### Crystals of four elements: calculated effective electron mass and minimum direct gap

The table below lists the effective electron mass and minimum direct gap of 11 crystals of four elements, calculated with r2SCAN in VASP.

```
crystal,structure,electron mass (mₑ),minimum direct gap (eV)
CaMg2SbN,P4/mmm,0.103,0.5
Zn3Cd3Te4S2,Pm,0.127,0.6
CaMg2PN,P4/mmm,0.102,0.6
Sr2AlBiO6,Fm-3m,0.211,0.7
SnSbPS6,R3,0.333,0.8
ZnCd4Se2S3,R3m,0.130,1.0
ZrTi2Ge3O9,P4/mmm,0.286,1.6
Mg3Zn2CdTe6,P3m1,0.145,1.6
Sr2Ca2As2O,Cmm2,0.303,1.7
K2GeSnI6,Pm,0.357,2.3
Mg3ZnSi2O8,R-3m,0.374,4.6
```

The largest effective electron mass in the table belongs to Mg3ZnSi2O8, at 0.374 mₑ, and the smallest to CaMg2PN, at 0.102 mₑ. As a rule, though not in every case, the minimum direct gap is larger where the effective electron mass is larger. SnSbPS6 and Mg3Zn2CdTe6 go against this tendency. SnSbPS6 has the larger effective electron mass (0.333 mₑ against 0.145 mₑ), yet its minimum direct gap is smaller (0.8 eV against 1.6 eV). The mean effective electron mass is 0.134 mₑ among the 3 crystals that contain cadmium and 0.259 mₑ among the rest.